Crystals that contain phosphorus, minimum direct gaps

For 7 crystals that contain phosphorus I ran PBEsol+D3 calculations in GPAW to get the minimum direct gaps. The values are in the table. I used structures relaxed beforehand with PBEsol. I took the mean atomic mass from the formula, not from the calculations.

\begin{tabular}{lrr}
\hline
crystal & minimum direct gap (eV) & mean atomic mass (u) \\
\hline
Al4AsP3 (Cm) & 1.58 & 34 \\
K4ZnP2 (R-3m) & 1.07 & 41 \\
K4CdP2 (R-3m) & 0.96 & 47 \\
Al3Sb2P (Imm2) & 0.79 & 59 \\
Ga5As3P2 (Imm2) & 0.99 & 64 \\
AlGa2In3As3P3 (Cm) & 0.22 & 69 \\
In4AsP3 (Cm) & 0.29 & 78 \\
\hline
\end{tabular}

I get the smallest minimum direct gap for AlGa2In3As3P3 (0.22 eV) and the largest minimum direct gap for Al4AsP3 (1.58 eV). On the whole the minimum direct gap falls as the mean atomic mass rises, with some exceptions. Compare Ga5As3P2 and K4CdP2. The mean atomic mass of Ga5As3P2 is higher (64 u against 47 u), and still its minimum direct gap is larger (0.99 eV against 0.96 eV).